A table of maximum atomic spin moment, density of states near the Fermi level and work function for films with (010) faces

The table lists the maximum atomic spin moment, density of states near the Fermi level and work function of 14 films with (010) faces, which I calculated with LDA in SIESTA 5.4.2. All structures come from an earlier relaxation with PBE.

| crystal | crystal structure | film | max. spin moment of an atom (μB) | DOS within 0.2 eV of the Fermi level (states/eV per atom) | work function (eV) |
|---|---|---|---|---|---|
| MnZnPd4(010) | P2_1/m | 4.1 Å | 4.3 | 0.43 | 4.87 |
| MnFe6Co(010) | – | 8 Å, Mn at the surface | 3.3 | 1.12 | 4.75 |
| Fe2CoNi(010) | Cm | 7.5 Å | 3.0 | 1.04 | 4.18 |
| Fe2CoPt(010) | Immm | 6.4 Å | 3.0 | 1.12 | 5.12 |
| Fe6CoPd(010) | – | 8 Å, Pd at the surface | 2.8 | 1.01 | 4.98 |
| Fe6CoCu(010) | – | 8 Å, Cu at the surface | 2.8 | 0.95 | 4.82 |
| Fe3Co(010) | – | 8 Å, Co at the surface | 2.7 | 0.96 | 4.83 |
| Li2CrO3(010) | Cc | 12.7 Å | 2.4 | 0.39 | 4.97 |
| CoNiB(010) | Ima2 | 9.9 Å | 1.2 | 1.02 | 4.21 |
| TiTaO4(010) | Cmmm | 3.4 Å | 1.0 | 0.39 | 5.55 |
| VBiN2F2(010) | Cmmm | 15.1 Å | 0.8 | 0.60 | 4.98 |
| Ni2AgAu(010) | C2/m | 5.5 Å | 0.6 | 1.52 | 4.70 |
| Ti2Ta3W5(010) | – | 12 Å, Ti at the surface | 0.0 | 1.16 | 4.26 |
| Al6CoIr5(010) | Cmmm | 12.7 Å | 0.0 | 0.34 | 5.14 |

Knowing the maximum atomic spin moment of a crystal here says little about its work function.